Crystals that contain magnesium: density of states near the Fermi level and Fermi velocity

The table below gives density of states near the Fermi level and Fermi velocity for 10 crystals that contain magnesium, calculated with r2SCAN using VASP. Before these calculations, all structures had been relaxed with PBEsol. No calculation went into the mean atomic mass. It is derived from the formula of each crystal.

| crystal | DOS within 0.2 eV of the Fermi level (states/eV per atom) | mean Fermi velocity (×10⁵ m/s) | mean atomic mass (u) |
|---|---|---|---|
| Mg2ScTa (Pmm2) | 0.919 | 2.97 | 69 |
| MgCuO2 (R-3m) | 0.818 | 1.26 | 30 |
| MgNiSb (half-Heusler) | 0.461 | 6.98 | 68 |
| MgCdSi (I-4m2) | 0.448 | 7.04 | 55 |
| LaMg3 (Fm-3m) | 0.422 | 6.52 | 53 |
| MgZrRuSn (F-43m) | 0.387 | 3.31 | 84 |
| LiMg2Pt (Heusler) | 0.348 | 8.59 | 63 |
| MgZrBi2 (R-3m) | 0.338 | 5.30 | 133 |
| Mg2ZnPd (P4/mmm) | 0.282 | 11.14 | 55 |
| MgAg3 (I4/mmm) | 0.271 | 13.63 | 87 |

Across the table, a higher Fermi velocity tends to go with a lower density of states near the Fermi level. MgNiSb and MgZrRuSn go against this tendency. MgNiSb has the higher Fermi velocity of the two (6.98 ×10⁵ m/s against 3.31 ×10⁵ m/s), yet its density of states near the Fermi level (0.461 states/eV per atom) is higher than that of MgZrRuSn (0.387 states/eV per atom). The same happens for MgCdSi and MgZrBi2. Although MgCdSi has a higher Fermi velocity (7.04 ×10⁵ m/s, against 5.30 ×10⁵ m/s for MgZrBi2), its density of states near the Fermi level is higher, at 0.448 states/eV per atom compared with 0.338 states/eV per atom. Of the crystals listed, Mg2ScTa has the highest density of states near the Fermi level (0.919 states/eV per atom) and MgAg3 the lowest (0.271 states/eV per atom).